## Crystals of three elements: mean nearest-neighbour distance, density and formation energy

For 8 crystals of three elements we calculated the mean nearest-neighbour distance, density and formation energy with rev-vdW-DF2 in VASP. The values are set out in the following table. Mean atomic mass is included for reference. It is set by the formula and is not a calculated quantity.

```
crystal,structure,mean nearest-neighbour distance (Å),density (g/cm³),mean atomic mass (u),formation energy (eV/atom)
GeSn3C2,P3m1,2.282,6.26,75.5,0.7316
MnPtAs,P4_2/mmc,2.610,9.93,108.3,-0.0537
Pt2Se3S,P2_1/m,2.491,9.11,109.9,-0.3965
Sn2SO,P-4m2,2.520,5.36,71.4,-0.6525
BiSBr,Pmmn,2.849,5.81,107.0,-0.6936
CuGeO2,P4/nmm,1.968,5.20,42.0,-0.8784
Zn3CdO4,Cmm2,2.186,7.00,46.6,-1.1493
MgGe3O4,P4mm,2.037,4.21,38.3,-1.5066
```

The data suggest that the mean nearest-neighbour distance is generally larger for crystals with a higher mean atomic mass. This does not hold for every pair. Pt2Se3S has the higher mean atomic mass (109.9 u against 107.0 u for BiSBr), yet its mean nearest-neighbour distance is smaller: 2.491 Å against 2.849 Å. For mean nearest-neighbour distance, the extremes are BiSBr at 2.849 Å and CuGeO2 at 1.968 Å, the former being the largest and the latter the smallest in the table.